Lattice parameter a, band gap and density of crystals of space group Pmc2_1 that contain phosphorus, a worked exercise

The table below lists the lattice parameter a, band gap and density of 13 crystals of space group Pmc2_1 that contain phosphorus, all calculated with PBE in VASP.

\begin{tabular}{lrrr}
\hline
crystal & a (Å) & band gap (eV) & density (g/cm³) \\
\hline
GaInAsP & 4.128 & 0.300 & 4.83 \\
GaInP2 & 4.032 & 0.824 & 4.35 \\
GaAlP2 & 3.886 & 1.453 & 3.16 \\
In2PN & 3.881 & 0.000 & 5.49 \\
FeCo2WP2 & 3.597 & 0.000 & 9.97 \\
Al2PN & 3.493 & 0.564 & 2.74 \\
GaBP2 & 3.487 & 0.233 & 3.73 \\
TaNbP2 & 3.424 & 0.000 & 7.59 \\
Mo2AsP & 3.315 & 0.000 & 7.95 \\
Mn2AsP & 3.304 & 0.000 & 6.83 \\
Ru2AsP & 3.208 & 0.000 & 8.68 \\
Ta2NbP3 & 3.190 & 0.000 & 9.32 \\
MnRuP2 & 2.988 & 0.000 & 7.28 \\
\hline
\end{tabular}

Of all the crystals listed, FeCo2WP2 has the highest density (9.97 g/cm³) and Al2PN the lowest (2.74 g/cm³). As a general tendency, where the band gap is larger, the density is lower. Compare GaInAsP with GaBP2: GaInAsP has the larger band gap, 0.300 eV as against 0.233 eV, and yet its density (4.83 g/cm³) is higher than that of GaBP2 (3.73 g/cm³).

With PBE, the calculated band gaps are generally smaller than measured ones.